The table lists the band gaps of 10 crystals that contain aluminium, calculated with PBE in Quantum ESPRESSO 7.5. The mean atomic mass is not a calculated result but follows from the formula.

```
crystal    structure  band gap (eV)  mean atomic mass (u)
Al3AsPN         P3m1            0.0                    33
Al5BN6            P1            3.6                    19
Al3CuIr         P3m1            0.0                    67
Y2AlN3          Immm            0.7                    41
AlFeAsN         P3m1            0.0                    43
AlGaO3      P6_3/mmc            2.7                    29
Al3NiAg          R3m            0.0                    50
Al3GaAs3P       Amm2            1.2                    51
AlCu7           P2/m            0.0                    59
YAl2GaN4        Cmmm            1.8                    34
```

Crystals with a higher mean atomic mass mostly have a smaller band gap. One exception: Al3GaAs3P has a higher mean atomic mass than Al3AsPN (51 u against 33 u), while its band gap is larger (1.2 eV against 0.0 eV). Measured band gaps are usually larger than those from PBE.